## Calculated Debye temperature, Poisson's ratio and Young's modulus of crystals that contain zirconium

This table lists the Debye temperature, Poisson's ratio and Young's modulus of 15 crystals that contain zirconium. All values were calculated with SevenNet-0 in SevenNet.

| crystal | structure | elastic Debye temperature (K) | Poisson's ratio | Young's modulus (GPa) |
|---|---|---|---|---|
| Zr4HfC2N3 | I4/mmm | 552.50 | 0.29 | 310.58 |
| ZrMn2 | cubic Laves | 205.50 | 0.45 | 48.63 |
| ZrSiO4 | F-43m | 353.83 | 0.42 | 54.65 |
| Zr10Al3Sn3 | P-62m | 264.62 | 0.35 | 84.24 |
| Zr3Nb3Hg2 | R32 | 206.05 | 0.38 | 75.22 |
| Zr10Al3P3 | P-62m | 281.10 | 0.37 | 80.05 |
| Zr2N2O | I4/mmm | 330.62 | 0.40 | 77.01 |
| KZr2AlO6 | Amm2 | 350.57 | 0.33 | 62.78 |
| ZrAl2PbO6 | P4/mmm | 561.42 | 0.29 | 250.40 |
| Zr3GeO8 | R-3m | 548.50 | 0.33 | 212.53 |
| ZrAlC2 | R-3m | 669.92 | 0.26 | 270.03 |
| ZrVSi4 | P2/c | 409.14 | 0.37 | 117.01 |
| ZrSi2GeN4O2 | P1 | 473.24 | 0.30 | 112.09 |
| Ba3Zr2NbO9 | P4/mmm | 485.59 | 0.28 | 203.92 |
| Sr2ZrSnO6 | P4mm | 434.27 | 0.32 | 147.30 |

Start with the extremes. Zr4HfC2N3 has the highest Young's modulus in the table, at 310.58 GPa. ZrMn2 has the lowest, at 48.63 GPa. There is a trend here. As the Debye temperature goes up, the Young's modulus tends to go up too. Expect some exceptions. Not every pair follows the trend. For ZrSiO4 the Debye temperature is 353.83 K and the Young's modulus is 54.65 GPa. For Zr10Al3Sn3 they are 264.62 K and 84.24 GPa. So ZrSiO4 has the higher Debye temperature, but its Young's modulus is lower. Look also at KZr2AlO6 and Zr10Al3P3. Here KZr2AlO6 has the higher Debye temperature of the two, with 350.57 K against 281.10 K. Still, its Young's modulus of 62.78 GPa is lower than the 80.05 GPa found for Zr10Al3P3.